For 6 films with (110) faces, the minimum direct gap and electron affinity below were calculated with optB88-vdW using SIESTA. The crystal structures were relaxed beforehand with r2SCAN.

| crystal | crystal structure | film | minimum direct gap (eV) | electron affinity (eV) |
|---|---|---|---|---|
| Rb2SiF6(110) | Fm-3m | 8.9 Å | 6.9 | 1.262 |
| SiGe(110) | zinc blende | 7.9 Å, H-capped | 1.4 | 3.323 |
| Ba2MgSO6(110) | Fm-3m | 11.0 Å | 1.2 | 3.523 |
| ZnSnSb2(110) | I-42d | 4.4 Å | 0.8 | 4.290 |
| InSb(110) | zinc blende | 11.5 Å | 0.6 | 3.980 |
| Al4CO4(110) | Cmc2_1 | 9.6 Å | 0.2 | 4.153 |

ZnSnSb2(110) has the largest electron affinity in the table (4.290 eV), Rb2SiF6(110) the smallest electron affinity (1.262 eV). A larger electron affinity tends to go with a smaller minimum direct gap. ZnSnSb2(110) and InSb(110) run against the tendency. ZnSnSb2(110) has the larger electron affinity, 4.290 eV against 3.980 eV, yet the larger minimum direct gap, 0.8 eV against 0.6 eV.